**Poisson's ratio and longitudinal speed of sound computed for a set of crystals of space group R-3m that contain rhodium**

The table lists the Poisson's ratio and longitudinal speed of sound of 6 crystals of space group R-3m that contain rhodium, calculated with PBEsol in Quantum ESPRESSO 7.5. Mean atomic masses were taken from the formulas and did not come from the calculations.

```
crystal  Poisson's ratio  mean atomic mass (u)  longitudinal speed of sound (km/s)
CuRhO2             0.387                    50                               5.916
RhPb               0.374                   155                               3.596
LiRhO2             0.328                    35                               5.610
Rh                 0.297                   103                               6.181
NaRhO2             0.272                    39                               6.044
KRhO2              0.262                    44                               6.231
```

At 0.387, CuRhO2 showed the highest Poisson's ratio of the table. KRhO2 showed the lowest Poisson's ratio, at 0.262. Poisson's ratio and longitudinal speed of sound tended to move in opposite directions: where the Poisson's ratio was higher, the longitudinal speed of sound was mostly lower. CuRhO2 and RhPb did not follow this tendency. CuRhO2 had the higher Poisson's ratio of the two (0.387 against 0.374), but its longitudinal speed of sound of 5.916 km/s was higher than the 3.596 km/s of RhPb. For LiRhO2 0.328, NaRhO2 0.272, KRhO2 0.262, in which one element moved down its group, the Poisson's ratio went down at every step.